## Formation energy and density of states near the Fermi level in crystals of space group P2/m, computed values

For 16 crystals of space group P2/m, formation energy and density of states near the Fermi level were computed using PBE in VASP, and the results are collected below. The mean atomic mass is not a calculated result. It follows directly from the formula.

| crystal | mean atomic mass (u) | formation energy (eV/atom) | DOS within 0.2 eV of the Fermi level (states/eV per atom) |
|---|---|---|---|
| Au2PdPt | 173.86 | -0.0195 | 0.64 |
| LaAlInAu3 | 145.27 | -0.5865 | 0.46 |
| NbPtTe2Se2 | 116.85 | -0.3583 | 0.56 |
| ZnGaHgSb2 | 115.84 | 0.1390 | 0.44 |
| Cu3AuSn4 | 107.81 | -0.0638 | 0.35 |
| Fe2CoPt | 91.43 | -0.0415 | 1.00 |
| TiNbMo2 | 83.17 | -0.0626 | 1.19 |
| Ni5Pt | 81.42 | -0.0195 | 1.67 |
| TiTaRu2Si4 | 67.91 | -0.5075 | 0.52 |
| SrLuAl4Ge4 | 66.10 | -0.3693 | 0.21 |
| Hf2TiCrN4 | 64.11 | -1.3863 | 0.41 |
| CaLuAl4Ge4 | 61.35 | -0.3801 | 0.20 |
| Sc4Te3O3 | 61.06 | -1.9006 | 0.49 |
| Al3WN4 | 40.10 | -0.6535 | 0.27 |
| NaFe2S4 | 37.56 | -0.5304 | 0.74 |
| NaLiNi2O4 | 26.41 | -1.2029 | 0.43 |

The formation energy ranges from -1.9006 eV/atom for Sc4Te3O3 to 0.1390 eV/atom for ZnGaHgSb2. The formation energy mostly follows the mean atomic mass: the higher the one, the higher the other, with some exceptions. LaAlInAu3 and Ni5Pt go against this: LaAlInAu3 has the higher mean atomic mass (145.27 u against 81.42 u), yet its formation energy is lower, -0.5865 eV/atom against -0.0195 eV/atom. With mean atomic masses of 61.35 u and 61.06 u, CaLuAl4Ge4 and Sc4Te3O3 are close, but their formation energies of -0.3801 eV/atom and -1.9006 eV/atom are not.